The table lists the density of states near the Fermi level and work function of 10 films that contain hafnium, calculated with PBEsol in GPAW. Structure relaxation was done separately, with PBE, before these runs.

| crystal | crystal structure | film | DOS within 0.2 eV of the Fermi level (states/eV per atom) | work function (eV) |
|---|---|---|---|---|
| HfGa(11-20) | WC type | 7.8 Å | 0.85 | 3.310 |
| HfGa2Co3(110) | – | 12 Å, Hf at the surface | 0.65 | 4.219 |
| Hf2Fe3Co5(110) | – | 10 Å, Hf at the surface | 0.64 | 3.790 |
| Zr3Hf2Si10(001) | – | 9 Å, Hf at the surface | 0.37 | 4.434 |
| HfSi(10-10) | NiAs type | 9.7 Å | 0.33 | 4.522 |
| HfC(001) | rock salt | 7.0 Å | 0.17 | 3.976 |
| HfP(001) | rock salt | 15.7 Å | 0.40 | 3.836 |
| Hf2Ga(101) | I4/mcm | 6.2 Å | 0.81 | 3.857 |
| Hf2S(10-10) | P6_3/mmc | 5.9 Å | 1.22 | 4.033 |
| Hf3O8(010) | Cmmm | 16.8 Å | 1.28 | 6.830 |

In this table the density of states near the Fermi level and the work function show no clear relation. The work function is largest for Hf3O8(010), at 6.830 eV, and smallest for HfGa(11-20), at 3.310 eV.